### Fermi velocity and density of states near the Fermi level of crystals of three elements

The following Fermi velocity and density of states near the Fermi level values were obtained from unnamed-code calculations with r2SCAN. The set comprised 12 crystals of three elements. Before these calculations, all structures were relaxed with PBEsol. The mean atomic mass column was taken from the formula, not from the calculations.

| crystal | structure | mean Fermi velocity (×10⁵ m/s) | DOS within 0.2 eV of the Fermi level (states/eV per atom) | mean atomic mass (u) |
|---|---|---|---|---|
| CoNiRu2 | Pmmm | 3.88 | 1.07 | 79.9 |
| NbNiSi | half-Heusler | 3.31 | 0.87 | 59.9 |
| NiCu2Pt | Cm | 3.21 | 0.75 | 95.2 |
| NiPtSi | I-4m2 | 5.87 | 0.48 | 94.0 |
| ScVH2 | Pmmm | 2.87 | 0.47 | 24.5 |
| TaWMo | Fmm2 | 7.83 | 0.45 | 153.6 |
| Co2RhW | P4/mmm | 3.39 | 0.45 | 101.2 |
| ScCoH2 | Pmmm | 3.77 | 0.43 | 26.5 |
| WMoN2 | P-3m1 | 7.66 | 0.42 | 77.0 |
| NbMoN2 | P-3m1 | 6.28 | 0.38 | 54.2 |
| TaSiC2 | R3m | 3.79 | 0.36 | 58.3 |
| AlAuTe2 | P3m1 | 3.11 | 0.22 | 119.8 |

The Fermi velocity ranged from 2.87 ×10⁵ m/s for ScVH2 to 7.83 ×10⁵ m/s for TaWMo. No clear relation between the mean atomic mass and the Fermi velocity was found in this table. The mean Fermi velocity was 7.26 ×10⁵ m/s among the 3 crystals that contain molybdenum and 3.69 ×10⁵ m/s among the rest.